### A table of density of states near the Fermi level and volume per atom for crystals of space group P-3m1

We calculated the density of states near the Fermi level and volume per atom of 12 crystals of space group P-3m1 with rev-vdW-DF2, using Quantum ESPRESSO 7.5, and collected the results in the table.

| crystal | DOS within 0.2 eV of the Fermi level (states/eV per atom) | volume per atom (Å³) |
|---|---|---|
| SrSi2Pb2 | 0.262 | 28.79 |
| ZrHfTe2Se2 | 0.266 | 27.44 |
| TiTaTe4 | 0.614 | 26.79 |
| Zr3Te2Se4 | 0.214 | 26.68 |
| TiMoTe4 | 0.494 | 25.97 |
| Hf2TaSe6 | 0.301 | 23.81 |
| SrAl2Si2 | 0.133 | 22.48 |
| TiTaSe4 | 0.464 | 21.74 |
| TaSn2S6 | 0.244 | 21.68 |
| BSbAs2 | 0.366 | 19.67 |
| P | 0.195 | 19.22 |
| TiTaS4 | 0.370 | 18.94 |

The highest density of states near the Fermi level in the table belongs to TiTaTe4 (0.614 states/eV per atom), the lowest to SrAl2Si2 (0.133 states/eV per atom). Sorting by volume per atom does not sort the crystals by density of states near the Fermi level in any clear way, so the two seem unrelated in this table. Take the 4 crystals that contain titanium. Their mean density of states near the Fermi level is 0.485 states/eV per atom, against 0.248 states/eV per atom for the others.